Listed here are the lattice parameter a, shear modulus and band gap of 7 crystals of space group P-31m, each value calculated with rev-vdW-DF2 in VASP.

| crystal | a (Å) | shear modulus (GPa) | band gap (eV) |
|---|---|---|---|
| Zr2PtS6 | 6.1429 | 13.2 | 1.13 |
| ZrPt2S6 | 6.0549 | 9.8 | 0.91 |
| ScSiTe3 | 7.0217 | 17.4 | 0.47 |
| InSiTe3 | 7.1153 | 15.1 | 0.22 |
| InGeTe3 | 7.1922 | 13.9 | 0.22 |
| Hf2NbTe6 | 6.6398 | 23.6 | 0.00 |
| HfNb2Te6 | 6.4782 | 25.3 | 0.00 |

Where the shear modulus is higher, the band gap tends to be smaller. I note ScSiTe3 and InGeTe3 as one departure from the rule. The shear modulus of ScSiTe3 (17.4 GPa) is higher than that of InGeTe3 (13.9 GPa), and still its band gap, 0.47 eV, is larger than 0.22 eV. The shear modulus ranges from 9.8 GPa for ZrPt2S6 to 25.3 GPa for HfNb2Te6.